This table holds calculated volume per atom and density of 12 crystals of space group I4mm. Method: PBE, program: VASP.

| crystal | volume per atom (Å³) | density (g/cm³) |
|---|---|---|
| LaSc4Al2N7 | 11.994 | 4.655 |
| WSnO5 | 19.119 | 4.746 |
| BaCu2PBr | 24.849 | 5.016 |
| CaLaInO4 | 15.243 | 5.568 |
| YGaPdO4 | 13.630 | 5.727 |
| SrLaInO4 | 15.729 | 6.113 |
| BaLaInO4 | 16.471 | 6.554 |
| EuGaNi2Si | 16.713 | 7.296 |
| CeNi2SiGe | 16.137 | 7.372 |
| HfFeCu6Sb4 | 17.746 | 8.598 |
| CoNiPt | 12.662 | 13.670 |
| Au3Pt3WMo | 16.520 | 18.294 |

Au3Pt3WMo has the highest density in the table, 18.294 g/cm³, and LaSc4Al2N7 the lowest, 4.655 g/cm³. The density does not follow the volume per atom in any clear way here. Mean atomic mass divided by volume per atom gives the density. In units of u and Å³, a factor of 1.6605 yields g/cm³.